For 14 crystals of space group C2/m, the formation energy, mean nearest-neighbour distance and density given here come from PET-OMat-S calculations run in UPET 0.3.1. Values of mean atomic mass come from the chemical formula rather than from the calculations.

| crystal | formation energy (eV/atom) | mean atomic mass (u) | mean nearest-neighbour distance (Å) | density (g/cm³) |
|---|---|---|---|---|
| CoCuAu2 | 0.202 | 129.1 | 2.694 | 14.26 |
| Al2W3 | 0.007 | 121.1 | 2.703 | 12.84 |
| Ta3NbC4 | −0.614 | 85.5 | 2.235 | 12.59 |
| CoNi2Pd | 0.047 | 70.7 | 2.505 | 9.74 |
| ZrTa2Ga9 | −0.263 | 90.1 | 2.711 | 9.05 |
| VReSi4 | −0.444 | 58.2 | 2.545 | 7.49 |
| GaIn5Sb6 | 0.048 | 114.5 | 2.980 | 6.73 |
| AgPTe3 | 0.081 | 104.3 | 2.614 | 5.83 |
| ScAl2Ga2N5 | −0.868 | 30.8 | 2.059 | 5.32 |
| LaYSc8Ga2N12 | −1.433 | 37.3 | 2.232 | 5.04 |
| Co3NiSi8 | −0.444 | 38.3 | 2.312 | 4.96 |
| Ti4Si3Ge | −0.516 | 43.5 | 2.618 | 4.80 |
| YAl5N6 | −1.194 | 25.7 | 2.005 | 4.44 |
| NbAl6Co | −0.272 | 39.2 | 2.674 | 4.34 |

The mean nearest-neighbour distance ranges from 2.005 Å for YAl5N6 to 2.980 Å for GaIn5Sb6. As a rule, though not strictly, mean nearest-neighbour distances and mean atomic masses rise together in this table. NbAl6Co and Ta3NbC4 go against this tendency: NbAl6Co has the larger mean nearest-neighbour distance (2.674 Å against 2.235 Å), yet its mean atomic mass is lower (39.2 u against 85.5 u). The comparison of ZrTa2Ga9 with CoCuAu2 gives one more exception. Although ZrTa2Ga9 has the larger mean nearest-neighbour distance of the two, 2.711 Å against 2.694 Å, its mean atomic mass of 90.1 u is lower than the 129.1 u found for CoCuAu2.